Selected crystals that contain aluminium and their calculated band gaps

This table gives calculated values of the band gaps for 13 crystals that contain aluminium. The calculations used HSE06 and were carried out in VASP. The crystal structures used in these calculations had previously been relaxed with PBE. The mean atomic mass given in the table is not a result of the calculations. It follows directly from the chemical formula.

```
crystal	band gap (eV)	mean atomic mass (u)
LaYAl2O6 (P-3m1)	5.0	37.78
LiTi2AlO6 (Pmm2)	4.7	22.57
AlSbO4 (P3_121)	4.4	35.46
K2AlAgCl6 (Fm-3m)	3.7	42.57
Hf2VAlO8 (I-4)	3.1	46.91
MgAl2SiO6 (P-6m2)	2.9	20.23
Al2Ga3InP6 (P1)	2.3	46.98
ScAlAs2 (P3m1)	2.3	55.45
AlAgSe2 (I-42d)	2.2	73.20
Al4Ga3InAs2P6 (Cm)	2.1	47.98
Al5GaSb3As2P (Pm)	1.2	62.56
AlGa2InAs4 (P-42m)	1.1	72.62
Al4Sb3As (P3m1)	0.9	68.52
```

In general, the mean atomic mass tends to be lower where the band gap is larger. A counterexample is provided by LaYAl2O6 and MgAl2SiO6. With a band gap of 5.0 eV, LaYAl2O6 exceeds the 2.9 eV of MgAl2SiO6 in this respect, yet its mean atomic mass is higher: 37.78 u, as opposed to 20.23 u for MgAl2SiO6. On average, the band gap is 4.0 eV for the 5 crystals that contain oxygen and 2.0 eV for the others. The largest band gap in the table belongs to LaYAl2O6, with 5.0 eV. The smallest band gap is that of Al4Sb3As, with 0.9 eV.